# Point defects in crystals that contain oxygen: gap between filled and empty levels and substitution energy

The table below gives gap between filled and empty levels and substitution energy for 9 point defects in crystals that contain oxygen, all calculated with HSE06 using VASP.

```
crystal  crystal structure                             defect  gap between filled and empty levels (eV)  substitution energy (eV)
SiO2              P4_12_12         Se-doped, cell of 24 atoms                                      5.40                     8.625
CuScO2            P6_3/mmc          Y-doped, cell of 32 atoms                                      3.66                     0.283
Ta2O5                 C2/c         Bi-doped, cell of 28 atoms                                      3.25                     8.394
AlCuO2            P6_3/mmc         Co-doped, cell of 32 atoms                                      2.68                     4.268
CaV2O5                Pmmn          S-doped, cell of 32 atoms                                      2.68                     3.300
ZrO2                P2_1/c         Au-doped, cell of 24 atoms                                      1.94                    13.381
CaMoO4              I4_1/a          P-doped, cell of 24 atoms                                      1.58                     6.455
Bi2SeO2             I4/mmm          S-doped, cell of 25 atoms                                      1.25                     0.182
NbBr2O                   –  Sb-doped, sheet, cell of 32 atoms                                      1.22                     4.584
```

Gap between filled and empty levels does not follow substitution energy in any obvious way in these data. Gap between filled and empty levels ranges from 1.22 eV for Sb-doped NbBr2O up to 5.40 eV for Se-doped SiO2. For the defects, I used the neutral state and the pure elements as the source and sink of atoms.